### Computed minimum direct gaps for a set of crystals of space group R3c

We compute the minimum direct gaps of 7 crystals of space group R3c with r2SCAN, using GPAW, and collect the results in the table below. Before computing these values, we optimize the structures with PBE. The mean atomic mass does not come from the calculations but follows directly from the formula.

```
crystal,minimum direct gap (eV),mean atomic mass (u)
ScGaO3,4.2,33
LiTaO3,4.2,47
AlBiO3,3.4,57
NaNbO3,3.2,33
FeSbO3,1.9,45
LiNbS3,1.2,39
LiSbS3,0.7,45
```

The mean atomic mass and the minimum direct gap show no clear relation in this table.